Calculated effective hole mass, band gap and density for crystals that contain indium

For 11 crystals that contain indium, the effective hole mass, band gap and density were calculated with r2SCAN in VASP, and the results are collected below.

```
crystal,structure,hole mass (mₑ),band gap (eV),density (g/cm³)
Sc2AlIn2N5,C2/m,0.72,1.964,6.1
AlGaIn2S6,R3,0.67,1.426,4.3
YSc2InN4,P4mm,0.42,0.804,5.7
Ga4InP5,I-4m2,0.23,1.739,4.3
InB4Sb4P,I-4,0.22,0.882,5.9
Ga6In2SbAsP6,P1,0.17,1.045,4.7
Al2Ga3InAs6,Pm,0.16,1.034,4.8
In5AsP4,I-4m2,0.14,0.815,4.9
GaIn4BAs3P3,Cm,0.11,0.560,5.1
AlGa2InSb4,Cm,0.08,0.544,5.2
AlIn4Sb5,R3m,0.06,0.315,5.3
```

At 0.72 mₑ, the effective hole mass of Sc2AlIn2N5 is the largest in the table. At the other end stands AlIn4Sb5, whose effective hole mass of 0.06 mₑ is the smallest. Crystals with a larger band gap tend to have a larger effective hole mass as well.

Not every pair fits, however. Compared with YSc2InN4, Ga6In2SbAsP6 has the larger band gap, 1.045 eV against 0.804 eV, and still its effective hole mass of 0.17 mₑ is smaller than the 0.42 mₑ of YSc2InN4. YSc2InN4 and In5AsP4 have nearly the same band gap, 0.804 eV and 0.815 eV, but clearly different effective hole masses, 0.42 mₑ and 0.14 mₑ. The 4 crystals that contain antimony have a mean effective hole mass of 0.13 mₑ, against 0.35 mₑ for the others.